Here you find 9 crystals of space group I4_1/amd with their elastic constant C12 and Poisson's ratio, each calculated with PET-OMAD-S in UPET.

```
crystal  C12 (GPa)  Poisson's ratio
TiNbC2         109           0.2469
Ge2C            74           0.2775
HfZnN2         196           0.2896
ZrSiO4          63           0.2971
LuAsO4          54           0.2976
BaLi4N2          1           0.3052
LiAg            40           0.3123
SrCu2O2         34           0.3613
YVS4            22           0.3615
```

Sort the table by Poisson's ratio, and the elastic constant C12 mostly decreases along it. SrCu2O2 and BaLi4N2 go against the tendency. The Poisson's ratio of SrCu2O2 is higher (0.3613, compared with 0.3052), and still its elastic constant C12 is higher: 34 GPa compared with 1 GPa. Of all entries, YVS4 shows the highest Poisson's ratio (0.3615) and TiNbC2 the lowest (0.2469).